For each of 6 crystals that contain gallium, bulk modulus, volume per atom and Fermi velocity are given. These were obtained with HSE06, run in the unnamed code.

```
crystal  structure  bulk modulus (GPa)  volume per atom (Å³)  mean Fermi velocity (×10⁵ m/s)
V2Ga        I4/mmm                 175                 13.62                           4.730
GaPd     CsCl type                 144                 14.70                          10.387
GaP      rock salt                 102                 16.72                           8.664
GaSe     rock salt                  66                 20.46                          10.269
GaSb     rock salt                  63                 23.62                          12.465
GaTe     rock salt                  54                 25.03                          12.276
```

No crystal is out of place: the order by volume per atom is the reverse of the order by bulk modulus. The volume per atom ranges from 13.62 Å³ for V2Ga to 25.03 Å³ for GaTe.